# Change in volume per atom and distance to the site's neighbours across point defects in crystals that contain silver

Here we have 19 point defects in crystals that contain silver, and for each one the table lists the change in volume per atom and distance to the site's neighbours, which we calculated with r2SCAN in VASP.

```
crystal	crystal structure	defect	change in volume (%)	mean distance to neighbours (Å)
SrAg2Ge2	I4/mmm	Ba-doped, cell of 25 atoms	1.496	3.479
ZrAg	R-3m	Hf-doped, cell of 32 atoms	-0.098	3.035
CuAg2Sn	Pm	25% Au	2.399	2.931
AgAu3	Cu3Au type	Cd-doped, cell of 32 atoms	0.439	2.929
CuAg	R-3m	Cd-doped, cell of 32 atoms	1.800	2.845
LiAg3	P6_3/mmc	25% Cu	-1.079	2.836
ZnAg3	P6_3/mmc	16.7% Cu	-0.734	2.834
AlAg	P3m1	25% Zn	-1.038	2.809
MgAgSb	half-Heusler	S-doped, cell of 24 atoms	-1.135	2.800
AlCd2AgTe4	Pmm2	Bi-doped, cell of 32 atoms	0.058	2.777
BaAgAs	P6_3/mmc	S-doped, cell of 24 atoms	-0.371	2.760
Ga3AgAs2Se2	P-4m2	Hg-doped, cell of 32 atoms	1.766	2.706
Al2AgPd	Heusler	25% Si	0.080	2.702
BaAg2SnS4	I222	Bi-doped, cell of 32 atoms	0.424	2.665
In3Ag3Hg2Te8	P-4	Al-doped, cell of 32 atoms	-0.165	2.661
AgGaS2	I-42d	12.5% Pt	-1.187	2.411
CsAgF3	I4/mcm	8.33% O	0.006	2.019
AgReO4	I4_1/a	W-doped, cell of 24 atoms	-2.884	1.805
Ag2CO3	P2_1/m	Ge-doped, cell of 36 atoms	2.809	1.727
```

Among these crystals, Ge-doped Ag2CO3 has the largest change in volume per atom, 2.809 %, while W-doped AgReO4 has the smallest, −2.884 %. So here the change in volume per atom doesn't follow the distance to the site's neighbours in any obvious way. So two crystals can match in distance to the site's neighbours and still differ in change in volume per atom: Cd-doped CuAg and LiAg3 with 25% Cu have 2.845 Å and 2.836 Å, but 1.800 % and −1.079 %.